The bulk modulus, mean nearest-neighbour distance and density of 11 crystals of space group P4/mmm were calculated with PBEsol in the unnamed code, and the results are collected in the following table. The mean atomic mass is fixed by the formula, so it is not among the calculated results.

```
crystal,bulk modulus (GPa),mean nearest-neighbour distance (Å),mean atomic mass (u),density (g/cm³)
AlInAu6,149.51,2.848,165,15.96
TaPt,272.40,2.790,188,19.67
TaRh,260.99,2.770,142,15.33
Al2SbAs,75.38,2.742,63,5.03
AlInPt6,238.87,2.735,164,17.88
WMo,302.74,2.719,140,14.98
Al3RhIr2,235.54,2.579,95,11.85
BaTi2PbS6,84.54,2.552,63,4.97
Al3Ni2Rh,185.13,2.501,50,6.82
HfInN2,204.24,2.289,80,10.87
Ba2NbGaO6,159.71,2.134,53,6.77
```

The density and the bulk modulus tend to rise together: where the density is higher, the bulk modulus is usually higher too. AlInAu6 and Al3RhIr2 go against this tendency. AlInAu6 has the higher density (15.96 g/cm³ against 11.85 g/cm³), yet its bulk modulus is lower: 149.51 GPa against 235.54 GPa. The bulk modulus is highest for WMo, at 302.74 GPa, and lowest for Al2SbAs, at 75.38 GPa.